The table lists defect formation energy, outward shift of the neighbours and maximum shift of a host atom for 6 point defects in crystals that contain cobalt, calculated with MACE-MPA-0 in MACE.

| crystal | crystal structure | defect | defect formation energy (eV) | mean outward shift of neighbours (Å) | max. shift of a host atom (Å) |
|---|---|---|---|---|---|
| Co2NiSi6 | I4/mmm | Si-on-Co antisite, cell of 45 atoms | 3.1 | 0.110 | 0.138 |
| CoNiSi4 | P4/mmm | Si-on-Ni antisite, cell of 24 atoms | 2.9 | 0.080 | 0.080 |
| SrCo2As2 | I4/mmm | As vacancy, cell of 24 atoms | 2.9 | -0.059 | 0.070 |
| FeCoB2 | Pmn2_1 | B vacancy (site 2 of 2), cell of 31 atoms | 1.1 | -0.052 | 0.052 |
| CoNi3Si8 | Pmmm | Co-on-Si antisite (next to 2 Co, 2 Ni and 6 Si), cell of 24 atoms | 0.0 | -0.033 | 0.259 |
| LiAlCo4Se8 | F-43m | Li-on-Co antisite, cell of 28 atoms | -0.4 | 0.174 | 0.277 |

- Of all entries, the Li-on-Co antisite in LiAlCo4Se8 has the largest maximum shift of a host atom, 0.277 Å, and the B vacancy in FeCoB2 the smallest, 0.052 Å.
- On the whole, maximum shift of a host atom follows outward shift of the neighbours. Entries with a larger outward shift of the neighbours mostly show a larger maximum shift of a host atom.
- The Si-on-Co antisite in Co2NiSi6 and the Co-on-Si antisite in CoNi3Si8 deviate from this tendency. The Si-on-Co antisite in Co2NiSi6 has the larger outward shift of the neighbours of the two (0.110 Å against -0.033 Å), yet its maximum shift of a host atom is smaller than that of the Co-on-Si antisite in CoNi3Si8 (0.138 Å against 0.259 Å).

The defects carry no charge, and the pure elements serve as the reservoirs for exchanged atoms.